## A table of surface energy, ionisation energy and minimum direct gap for films that contain germanium

The table we put together listed the surface energy, ionisation energy and minimum direct gap of 13 films that contain germanium, all calculated with PBEsol in the unnamed code.

<table>
<tr><th>crystal</th><th>crystal structure</th><th>film</th><th>surface energy (J/m²)</th><th>ionisation energy (eV)</th><th>minimum direct gap (eV)</th></tr>
<tr><td>HfGeO4(101)</td><td>I4_1/a</td><td>13.2 Å</td><td>1.685</td><td>6.249</td><td>3.50</td></tr>
<tr><td>GeO2(101)</td><td>rutile</td><td>7.3 Å</td><td>1.618</td><td>7.320</td><td>2.25</td></tr>
<tr><td>MgSc2GeO6(010)</td><td>P2_1/c</td><td>10.6 Å</td><td>1.499</td><td>6.405</td><td>3.11</td></tr>
<tr><td>CdGeN2(010)</td><td>Pna2_1</td><td>3.4 Å</td><td>1.385</td><td>5.729</td><td>1.60</td></tr>
<tr><td>SiGeO4(010)</td><td>Cmmm</td><td>9.2 Å</td><td>1.222</td><td>7.551</td><td>2.09</td></tr>
<tr><td>Si3GeC(010)</td><td>Cm</td><td>3.5 Å</td><td>1.050</td><td>5.161</td><td>1.34</td></tr>
<tr><td>Ca2Ge3O8(110)</td><td>C2/m</td><td>15.4 Å</td><td>0.986</td><td>6.654</td><td>3.06</td></tr>
<tr><td>Si6GeC(11-20)</td><td>R3m</td><td>3.7 Å</td><td>0.962</td><td>5.005</td><td>0.78</td></tr>
<tr><td>Si2GeSnC2(100)</td><td>I-4m2</td><td>3.5 Å</td><td>0.930</td><td>3.831</td><td>0.21</td></tr>
<tr><td>Ge7C(010)</td><td>Cm</td><td>3.8 Å</td><td>0.718</td><td>4.921</td><td>0.77</td></tr>
<tr><td>CaCdGeP2(11-20)</td><td>P6_3mc</td><td>4.0 Å</td><td>0.631</td><td>4.417</td><td>0.70</td></tr>
<tr><td>MgAg2GeTe4(100)</td><td>I-42m</td><td>9.5 Å</td><td>0.545</td><td>5.199</td><td>0.55</td></tr>
<tr><td>Sc2GeTe3Se(010)</td><td>Imm2</td><td>14.5 Å</td><td>0.374</td><td>4.550</td><td>0.53</td></tr>
</table>

On the whole, surface energy and minimum direct gap moved together here. Where the surface energy was higher, the minimum direct gap was mostly larger. An exception we marked was CdGeN2(010). Its surface energy of 1.385 J/m² was higher than the 0.986 J/m² of Ca2Ge3O8(110), but its minimum direct gap of 1.60 eV came out smaller than the 3.06 eV of Ca2Ge3O8(110). Si2GeSnC2(100) and CaCdGeP2(11-20) broke the pattern too: Si2GeSnC2(100) had the higher surface energy, 0.930 J/m² against 0.631 J/m², yet its minimum direct gap was smaller, 0.21 eV against 0.70 eV. We grouped together the 5 crystals that contain oxygen. Their surface energy averaged 1.402 J/m², while the other crystals averaged 0.824 J/m².